We report the maximum atomic spin moment and gap between filled and empty levels of 7 point defects in crystals that contain arsenic, calculated at the WC level with SIESTA. All structures had previously been relaxed at the r2SCAN level.

| crystal | crystal structure | defect | max. spin moment of an atom (μB) | gap between filled and empty levels (eV) |
|---|---|---|---|---|
| Al4SbAs3 | Pmm2 | Sb interstitial, cell of 33 atoms | 0.34 | 0.000 |
| Al2GaBAs4 | Cm | Al vacancy (site 2 of 2), cell of 31 atoms | 0.41 | 0.000 |
| Al2AsP | P-4m2 | As vacancy, cell of 31 atoms | 0.13 | 0.000 |
| Al4AsP3 | Pm | Al-on-P antisite (site 1 of 3), cell of 32 atoms | 0.58 | 0.065 |
| Ga3AsN2 | Cmc2_1 | Ga vacancy (3-fold site), cell of 35 atoms | 0.35 | 0.141 |
| ScAsO4 | I4_1/amd | H interstitial, cell of 37 atoms | 0.33 | 0.514 |
| BiAsO4 | P2_1/c | H interstitial, cell of 25 atoms | 0.30 | 0.591 |

The largest maximum atomic spin moment in the table belongs to the Al-on-P antisite in Al4AsP3 (0.58 μB), the smallest to the As vacancy in Al2AsP (0.13 μB). Within this table, maximum atomic spin moment gives little indication of gap between filled and empty levels.